We consider 7 point defects in crystals that contain lanthanum. Their distance to the site's neighbours and change in volume per atom were computed in VASP at the rSCAN level and are listed below.

```
crystal     crystal structure                      defect  mean distance to neighbours (Å)  change in volume (%)
Ba2LaCu3O7               Pmmm                     14.3% N                           1.9231                  1.42
LaNi2As2               P4/nmm                      25% Si                           2.4055                 -1.06
Ca3LaSi8                P-4m2                    12.5% Al                           2.4369                  0.66
LaAuGe                 P6_3mc                      25% Al                           2.5968                  1.19
LaIn3              Cu3Au type                    16.7% Sb                           3.3824                  0.94
LaSn3              Cu3Au type  Sb-doped, cell of 32 atoms                           3.4039                  0.08
LaY                      P3m1                     12.5% K                           3.7693                  2.13
```

At the top of the range lies LaY with 12.5% K, with a change in volume per atom of 2.13 %. At the bottom lies LaNi2As2 with 25% Si, with -1.06 %. The table gives no sign of a clear link between the distance to the site's neighbours and the change in volume per atom.